Volume per atom, effective hole mass, effective electron mass and minimum direct gap across crystals of space group Pmm2

Here are 7 crystals of space group Pmm2, each with its volume per atom, effective hole mass, effective electron mass and minimum direct gap as calculated with PBEsol in VASP.

| crystal | volume per atom (Å³) | hole mass (mₑ) | electron mass (mₑ) | minimum direct gap (eV) |
|---|---|---|---|---|
| Cd4TeSe2S | 28.734 | 0.14 | 0.05 | 0.41 |
| Zr2GeSnO8 | 10.938 | 1.26 | 0.29 | 0.96 |
| Cs2Pb2IBr2Cl3 | 39.295 | 0.20 | 0.26 | 1.52 |
| YScAl2N4 | 10.664 | 0.42 | 0.34 | 0.84 |
| Mg3CdTe3Se | 31.809 | 0.36 | 0.16 | 1.61 |
| MgZn5S6 | 19.756 | 0.40 | 0.18 | 2.21 |
| ZnBeCd2Se4 | 23.568 | 0.23 | 0.11 | 1.08 |

- On the whole, the volume per atom drops as the effective hole mass rises, though not in every case.
- Zr2GeSnO8 and YScAl2N4 go against this. Zr2GeSnO8 has the larger effective hole mass (1.26 mₑ against 0.42 mₑ), yet its volume per atom is larger (10.938 Å³ against 10.664 Å³).
- The volume per atom is largest for Cs2Pb2IBr2Cl3 (39.295 Å³) and smallest for YScAl2N4 (10.664 Å³).